Computed bulk modulus, density and longitudinal speed of sound, crystals that contain carbon

Scope: 11 crystals that contain carbon. Quantities: bulk modulus, density and longitudinal speed of sound. Method: PET-OMat-S, run in UPET. Some of these crystals exist only on paper, and calculations of this kind do not show which ones can be made.

| crystal | bulk modulus (GPa) | density (g/cm³) | longitudinal speed of sound (km/s) |
|---|---|---|---|
| NbSiC2 (P6_3mc) | 183.80 | 4.81 | 7.7 |
| GeSnC6 (P-42m) | 217.11 | 5.70 | 8.4 |
| Si3PbC4 (P3m1) | 163.51 | 5.71 | 7.6 |
| TiNbC2 (P4/mmm) | 268.08 | 6.30 | 8.9 |
| Mn4BC (Pbcm) | 249.11 | 7.72 | 7.1 |
| Fe2TeC (Pmc2_1) | 102.40 | 8.11 | 4.6 |
| TiTaNb2C4 (P2/m) | 284.40 | 8.66 | 7.7 |
| CrW2MoC4 (Cm) | 344.33 | 11.68 | 7.5 |
| HfCrWC3 (P3m1) | 263.22 | 11.86 | 6.4 |
| TaW2CN2 (P3m1) | 350.03 | 15.25 | 6.3 |
| Ta6CN2 (P-31c) | 283.05 | 15.25 | 5.4 |

The bulk modulus and the density tend to rise together. Where the bulk modulus is higher, the density is mostly higher. One exception is GeSnC6 against Fe2TeC: GeSnC6 has the higher bulk modulus (217.11 GPa against 102.40 GPa), yet its density is lower (5.70 g/cm³ against 8.11 g/cm³). The bulk modulus of TiTaNb2C4, 284.40 GPa, is close to that of Ta6CN2, 283.05 GPa. Their densities differ clearly: 8.66 g/cm³ against 15.25 g/cm³. For the 3 crystals that contain tantalum, the mean density is 13.05 g/cm³, compared with 7.74 g/cm³ for the others.